A table of density of states near the Fermi level and mean nearest-neighbour distance for sheets that contain tellurium

Below are the density of states near the Fermi level and mean nearest-neighbour distance of 14 sheets that contain tellurium. They come from PBEsol calculations in GPAW.

| crystal | DOS within 0.2 eV of the Fermi level (states/eV per atom) | mean nearest-neighbour distance (Å) |
|---|---|---|
| In2GeTe4 | 0.21 | 2.88 |
| LaYTe6 | 0.24 | 3.12 |
| LaLuTe6 | 0.25 | 3.10 |
| Re2TeSe2S | 0.25 | 2.47 |
| ReWTe4 | 0.33 | 2.70 |
| TaSnTe4 | 0.35 | 2.80 |
| TaWTe2Se2 | 0.39 | 2.63 |
| HfNbTe2Se2 | 0.51 | 2.67 |
| HfTaTe2S2 | 0.52 | 2.59 |
| GaCuTeSe | 0.58 | 2.42 |
| GaAuTeSe | 0.60 | 2.53 |
| GaAgTeSe | 0.64 | 2.53 |
| MnTe | 0.67 | 2.53 |
| PtTeS | 1.06 | 2.52 |

Density of states near the Fermi level and mean nearest-neighbour distance mostly run in opposite directions. A higher density of states near the Fermi level usually comes with a smaller mean nearest-neighbour distance. Compare HfTaTe2S2 with Re2TeSe2S. The density of states near the Fermi level of HfTaTe2S2 is higher, at 0.52 states/eV per atom against 0.25 states/eV per atom. But its mean nearest-neighbour distance is larger, at 2.59 Å against 2.47 Å.

MnTe and GaCuTeSe also break the trend. MnTe has the higher density of states near the Fermi level (0.67 states/eV per atom vs. 0.58 states/eV per atom), yet its mean nearest-neighbour distance is larger than that of GaCuTeSe (2.53 Å vs. 2.42 Å). For density of states near the Fermi level, PtTeS stands at the top with 1.06 states/eV per atom. In2GeTe4 stands at the bottom with 0.21 states/eV per atom.